For 7 crystals of space group P-43m, the lattice parameter a, density and band gap were calculated with PBEsol0 in VASP 6.6.1 and are given below.

| crystal | a (Å) | density (g/cm³) | band gap (eV) |
|---|---|---|---|
| Ga3InSb4 | 6.16 | 5.751 | 1.1 |
| MgCd3S4 | 5.77 | 4.237 | 3.3 |
| Ga3InAs4 | 5.72 | 5.537 | 1.7 |
| Mg3CdS4 | 5.67 | 2.855 | 4.4 |
| Ga3InP4 | 5.52 | 4.422 | 2.7 |
| B4As3N | 4.48 | 5.225 | 1.6 |
| B4AsN3 | 3.92 | 4.407 | 2.2 |

Crystals with a larger band gap tend to have a lower density. Ga3InAs4 has a larger band gap than B4As3N, 1.7 eV against 1.6 eV, but a higher density, 5.537 g/cm³ against 5.225 g/cm³. This runs against the trend. In the series Ga3InP4 2.7 eV, Ga3InAs4 1.7 eV, Ga3InSb4 1.1 eV, one element moves down its group, and the band gap falls at each step.